# Crystals of four elements and their effective electron mass, elastic constant C13 and effective hole mass

We calculated the effective electron mass, elastic constant C13 and effective hole mass of 12 crystals of four elements with r2SCAN, using GPAW, and collected the results in the table. The mean atomic mass column needs no calculation of the crystal. The formula fixes it.

| crystal | structure | electron mass (mₑ) | mean atomic mass (u) | C13 (GPa) | hole mass (mₑ) |
|---|---|---|---|---|---|
| Be2GeSnP4 | I-4 | 0.4 | 41.66 | 54.3 | 0.25 |
| Zn2AlAgS4 | I-42m | 0.2 | 49.23 | 64.8 | 0.72 |
| ZnAlPSe | R3m | 0.4 | 50.58 | 41.2 | 0.33 |
| CdAg2SiS4 | I-42m | 0.2 | 60.56 | 55.1 | 0.98 |
| Mg2AlAgSe4 | I-42m | 0.2 | 62.42 | 46.7 | 1.62 |
| Al2AgAsSe2 | I-4m2 | 0.2 | 65.78 | 51.3 | 0.40 |
| ZnCdSeS | P3m1 | 0.1 | 72.21 | 42.0 | 0.40 |
| Ga2CdSiAs4 | I-42m | 0.1 | 72.45 | 53.3 | 0.13 |
| AlGaInAs3 | P3m1 | 0.1 | 72.72 | 35.4 | 0.14 |
| Mg2AlCuTe4 | I-42m | 0.2 | 81.19 | 37.6 | 0.57 |
| Al4Bi2SbAs | P-42m | 0.1 | 90.32 | 39.2 | 0.13 |
| ZnCdHgSe3 | P3m1 | 0.1 | 102.55 | 38.5 | 0.15 |

In most cases a crystal with a higher elastic constant C13 than another has a lower mean atomic mass. ZnAlPSe and Ga2CdSiAs4 break the rule: Ga2CdSiAs4 has a higher elastic constant C13 (53.3 GPa against 41.2 GPa) and still a higher mean atomic mass (72.45 u against 50.58 u). Averaged over the 4 crystals that contain silver, the elastic constant C13 is 54.5 GPa. The remaining crystals average 42.7 GPa.